We calculated the maximum zone-centre phonon frequency without LO shift and Poisson's ratio of 10 crystals of three elements with Stillinger-Weber, using LAMMPS. The table collects the results.

<table>
<tr><th>crystal</th><th>structure</th><th>max. phonon at Γ, no LO shift (cm⁻¹)</th><th>Poisson's ratio</th></tr>
<tr><td>Zn7Se3S4</td><td>R3m</td><td>462</td><td>0.339</td></tr>
<tr><td>Zn3Se2S</td><td>I-4m2</td><td>437</td><td>0.315</td></tr>
<tr><td>Cd4Se3S</td><td>P3m1</td><td>359</td><td>0.248</td></tr>
<tr><td>Hg3SeS2</td><td>P31m</td><td>343</td><td>0.341</td></tr>
<tr><td>Hg4TeS3</td><td>Cm</td><td>340</td><td>0.349</td></tr>
<tr><td>Hg5Se4S</td><td>R3m</td><td>335</td><td>0.339</td></tr>
<tr><td>Zn4Te3Se</td><td>Pmm2</td><td>308</td><td>0.322</td></tr>
<tr><td>Zn5Te4Se</td><td>I-4</td><td>304</td><td>0.324</td></tr>
<tr><td>Hg8Te7Se</td><td>Pmm2</td><td>200</td><td>0.347</td></tr>
<tr><td>HgCdTe2</td><td>P3m1</td><td>198</td><td>0.322</td></tr>
</table>

The Poisson's ratio ranges from 0.248 for Cd4Se3S up to 0.349 for Hg4TeS3. In this table the Poisson's ratio and the maximum zone-centre phonon frequency without LO shift show no clear relation. The 5 crystals that contain mercury have a mean Poisson's ratio of 0.340. The others average 0.310.